## Data on crystals of space group Cmmm: degree of spin polarisation near the Fermi level and net spin moment per atom

This table collects calculated degree of spin polarisation near the Fermi level and net spin moment per atom for 10 crystals of space group Cmmm, obtained with LDA as implemented in VASP.

| crystal | degree of spin polarisation (%) | net moment per atom (μB) |
|---|---|---|
| CoPt3O6 | 67.58 | 0.291 |
| Cr4CN3 | 22.54 | 0.611 |
| VMnO4 | 36.69 | 0.453 |
| MnMoO4 | 45.47 | 0.372 |
| ZnCuF4 | 99.91 | 0.167 |
| CoCu | 63.70 | 0.694 |
| NbVO4 | 67.38 | 0.280 |
| MnGeO4 | 5.15 | 0.491 |
| TiVO4 | 75.13 | 0.159 |
| VCrO4 | 62.12 | 0.481 |

Among these crystals, the largest net spin moment per atom belongs to CoCu, at 0.694 μB, and the smallest to TiVO4, at 0.159 μB. Across the table, degree of spin polarisation near the Fermi level and net spin moment per atom tend to move in opposite directions: where the degree of spin polarisation near the Fermi level is higher, the net spin moment per atom is mostly smaller. This does not hold for CoCu and VMnO4. The degree of spin polarisation near the Fermi level of CoCu is higher (63.70 % against 36.69 %), while its net spin moment per atom is larger (0.694 μB against 0.453 μB).